### Mean nearest-neighbour distance and surface energy of films with (100) faces

Listed: mean nearest-neighbour distance and surface energy of 9 films with (100) faces, computed with PET-OMat-S in UPET.

| crystal | crystal structure | film | mean nearest-neighbour distance (Å) | surface energy (J/m²) |
|---|---|---|---|---|
| FeNi(100) | C2 | 4.0 Å | 2.43 | 2.0 |
| AlGa4Sb5(100) | Imm2 | 4.4 Å | 2.64 | 0.4 |
| ZrHfO4(100) | P2_1 | 15.1 Å | 2.07 | 1.7 |
| BaNi2As2(100) | I4/mmm | 8.2 Å | 2.52 | 0.5 |
| Li2Sn5(100) | P4/mbm | 10.2 Å | 3.00 | 0.4 |
| CoAuSi2(100) | Pmn2_1 | 3.5 Å | 2.26 | 1.0 |
| TaVN(100) | P4/nmm | 7.7 Å | 2.06 | 2.8 |
| BaYAs(100) | I4/mmm | 4.5 Å | 3.03 | 0.1 |
| Rb2SnO2(100) | P2_12_12_1 | 5.9 Å | 2.36 | 0.1 |

The mean nearest-neighbour distance of ZrHfO4(100) (2.07 Å) is close to that of TaVN(100) (2.06 Å). Their surface energy, however, is 1.7 J/m² and 2.8 J/m² respectively. Where the mean nearest-neighbour distance is larger, the surface energy is usually lower. The trend is not followed by FeNi(100) and CoAuSi2(100). The mean nearest-neighbour distance of FeNi(100) is larger (2.43 Å, against 2.26 Å for CoAuSi2(100)), while the surface energy of FeNi(100), at 2.0 J/m², is higher than the 1.0 J/m² of CoAuSi2(100).